# Calculated maximum atomic spin moment and volume per atom of crystals that contain yttrium

The table lists the maximum atomic spin moment and volume per atom of 12 crystals that contain yttrium, calculated with PBE in VASP. Note on the mass column: these values follow from the formulas and are not calculated results.

```json
[
  {"crystal": "Y3Co6NiC2", "structure": "P6_3/mmc", "mean atomic mass (u)": 58.59, "max. spin moment of an atom (μB)": 0.0, "volume per atom (Å³)": 12.82},
  {"crystal": "YCr6Al2Ga4", "structure": "Immm", "mean atomic mass (u)": 56.44, "max. spin moment of an atom (μB)": 0.0, "volume per atom (Å³)": 14.74},
  {"crystal": "YGaCo", "structure": "Pnma", "mean atomic mass (u)": 72.52, "max. spin moment of an atom (μB)": 0.0, "volume per atom (Å³)": 17.85},
  {"crystal": "Y3Al2Ni6", "structure": "Im-3m", "mean atomic mass (u)": 61.17, "max. spin moment of an atom (μB)": 0.0, "volume per atom (Å³)": 16.07},
  {"crystal": "YCoB4", "structure": "Pbam", "mean atomic mass (u)": 31.85, "max. spin moment of an atom (μB)": 0.0, "volume per atom (Å³)": 9.47},
  {"crystal": "YGa3NiGe", "structure": "I4mm", "mean atomic mass (u)": 71.57, "max. spin moment of an atom (μB)": 0.0, "volume per atom (Å³)": 17.85},
  {"crystal": "Y6Al7Fe16", "structure": "Fm-3m", "mean atomic mass (u)": 55.72, "max. spin moment of an atom (μB)": 1.8, "volume per atom (Å³)": 15.81},
  {"crystal": "YGaFe6Ge5", "structure": "P6mm", "mean atomic mass (u)": 65.91, "max. spin moment of an atom (μB)": 1.8, "volume per atom (Å³)": 14.07},
  {"crystal": "Y5Mn2Fe8", "structure": "I4_1/a", "mean atomic mass (u)": 66.74, "max. spin moment of an atom (μB)": 1.9, "volume per atom (Å³)": 15.91},
  {"crystal": "Y4Cr3B6", "structure": "R-3m", "mean atomic mass (u)": 44.34, "max. spin moment of an atom (μB)": 2.0, "volume per atom (Å³)": 13.88},
  {"crystal": "KYMn2O6", "structure": "P-6m2", "mean atomic mass (u)": 33.39, "max. spin moment of an atom (μB)": 2.7, "volume per atom (Å³)": 11.95},
  {"crystal": "Y2Mn12As7", "structure": "P-3", "mean atomic mass (u)": 64.83, "max. spin moment of an atom (μB)": 2.8, "volume per atom (Å³)": 14.88}
]
```

Although YGaFe6Ge5 and Y4Cr3B6 are nearly equal in volume per atom, 14.07 Å³ against 13.88 Å³, they differ clearly in mean atomic mass, 65.91 u against 44.34 u. Crystals with a larger volume per atom tend to have a higher mean atomic mass as well, though not without exception. Compare Y6Al7Fe16 with YGaFe6Ge5: the volume per atom is larger for Y6Al7Fe16 (15.81 Å³) than for YGaFe6Ge5 (14.07 Å³), while the mean atomic mass of Y6Al7Fe16 (55.72 u) is lower than that of YGaFe6Ge5 (65.91 u). This is an exception to the tendency. Averaged over the 4 crystals that contain gallium, the volume per atom comes to 16.13 Å³, compared with 13.85 Å³ for the rest.

PBE usually gives volumes slightly larger than measured, and so densities slightly too low.